Below are density of states near the Fermi level and maximum shift of a host atom for 12 point defects in crystals that contain phosphorus. They come from calculations with PBE, carried out in VASP 6.6.1.

```
crystal    crystal structure                                                defect  DOS within 0.4 eV of the Fermi level (states/eV per atom)  max. shift of a host atom (Å)
AlGa2Sb2P               P3m1  Sb vacancy (next to 3 Al and 1 Ga), cell of 23 atoms                                                       0.18                           0.85
Ga4AsPN2                P3m1            Ga vacancy (next to 3 N), cell of 31 atoms                                                       0.23                           0.42
LiCu2P2               I4/mmm                    P-on-Li antisite, cell of 25 atoms                                                       0.26                           0.40
WP2                   Cmc2_1             P vacancy (4-fold site), cell of 35 atoms                                                       0.33                           0.28
WMoAsP3                   Cm                           W vacancy, cell of 35 atoms                                                       0.34                           0.25
Ga4P3N                 P-43m                    Ga-on-P antisite, cell of 32 atoms                                                       0.10                           0.21
LaY3P4                I4/mmm             Y vacancy (site 2 of 2), cell of 31 atoms                                                       0.34                           0.11
ScP                rock salt                      H interstitial, cell of 33 atoms                                                       0.15                           0.09
Mg2Ni3P                 R-3m                           P vacancy, cell of 23 atoms                                                       0.48                           0.09
ScRuP                  P-62m                          Ru vacancy, cell of 26 atoms                                                       0.36                           0.07
Ir2P            antifluorite                          Ir vacancy, cell of 23 atoms                                                       0.42                           0.06
FeNiP                  P-62m                   Fe-on-Ni antisite, cell of 27 atoms                                                       0.71                           0.04
```

- The largest maximum shift of a host atom in the table belongs to the Sb vacancy in AlGa2Sb2P (0.85 Å), the smallest to the Fe-on-Ni antisite in FeNiP (0.04 Å).
- In most pairs of crystals, the one with the larger maximum shift of a host atom has the lower density of states near the Fermi level.
- For the P vacancy in WP2 and the H interstitial in ScP the order is different: the P vacancy in WP2 has the larger maximum shift of a host atom (0.28 Å versus 0.09 Å), while its density of states near the Fermi level (0.33 states/eV per atom) is higher than that of the H interstitial in ScP (0.15 states/eV per atom).
- Averaged over the 3 crystals that contain gallium, the maximum shift of a host atom is 0.49 Å. For the rest it is 0.15 Å.